Calculated values of Poisson's ratio, density and formation energy are given below for 17 crystals that contain potassium. All were obtained with MACE-MPA-0 using MACE 0.3.16.

| crystal | structure | Poisson's ratio | density (g/cm³) | formation energy (eV/atom) |
|---|---|---|---|---|
| KLaNb2O6 | P4/mmm | 0.335 | 5.7 | -2.819 |
| KTaO3 | cubic perovskite | 0.236 | 6.8 | -2.816 |
| KHf2BiO6 | P4/mmm | 0.328 | 8.3 | -2.770 |
| KYNb2O6 | P4/mmm | 0.339 | 5.1 | -2.705 |
| KLaTiRuO6 | P4mm | 0.332 | 5.6 | -2.530 |
| CsRbK2Nb4O12 | I4/mmm | 0.235 | 5.2 | -2.501 |
| KTa2AgO6 | P4/mmm | 0.285 | 7.7 | -2.480 |
| K2HfRuO6 | Fm-3m | 0.268 | 5.7 | -2.095 |
| KGaO2 | R-3m | 0.275 | 4.7 | -1.816 |
| CsKSnCl6 | F-43m | 0.239 | 2.9 | -1.620 |
| KSn2BiO6 | C2/m | 0.339 | 5.2 | -1.572 |
| KBiO2 | R-3m | 0.281 | 6.4 | -1.466 |
| KLaHf2Se6 | P4/mmm | 0.321 | 6.0 | -1.370 |
| KScPBr | R3m | 0.285 | 2.9 | -1.333 |
| KAsO2 | R-3m | 0.260 | 4.1 | -1.171 |
| K2Ca2SbAs | P4mm | 0.285 | 2.8 | -0.828 |
| K5Sr2Bi3 | I4/mmm | 0.259 | 3.7 | -0.527 |

The Poisson's ratio and the formation energy do not appear to be related in any clear way here. A close match in the Poisson's ratio is found between KLaNb2O6 and KSn2BiO6 (0.335 and 0.339). Their formation energies, -2.819 eV/atom and -1.572 eV/atom, are clearly apart.